## Maximum gap near the Fermi level and maximum shift of a host atom of point defects in crystals that contain oxygen

We calculated the maximum gap near the Fermi level and maximum shift of a host atom of 10 point defects in crystals that contain oxygen with r2SCAN in the unnamed plane-wave code. The results are collected in the table below.

```
crystal     crystal structure                               defect  max. gap near the Fermi level (eV)  max. shift of a host atom (Å)
YAlO3                     R32          Y vacancy, cell of 39 atoms                                 4.1                          0.754
GeSnO4                   P2/c         Ge vacancy, cell of 23 atoms                                 1.2                          0.258
Na2SO4                   Fddd    Na interstitial, cell of 43 atoms                                 5.8                          0.446
SiO2                       C2    Cu interstitial, cell of 37 atoms                                 1.1                          0.141
LiNO3                    R-3c     O interstitial, cell of 31 atoms                                 2.8                          0.390
MgZnO2                   R-3m  Mg-on-Zn antisite, cell of 52 atoms                                 3.5                          0.023
Na2Cu2TeO6               C2/m         Cu vacancy, cell of 32 atoms                                 0.9                          0.352
TaInO4                   P2/c    Cu interstitial, cell of 25 atoms                                 2.3                          0.212
LiCr3O8                  Pnnm     O interstitial, cell of 49 atoms                                 1.3                          0.364
LaBi2IO4               P4/mmm    Xe interstitial, cell of 33 atoms                                 0.3                          2.253
```

The Na interstitial in Na2SO4 has the largest maximum gap near the Fermi level, 5.8 eV. The Xe interstitial in LaBi2IO4 has the smallest, 0.3 eV. In this table, the maximum gap near the Fermi level and the maximum shift of a host atom show no clear relation.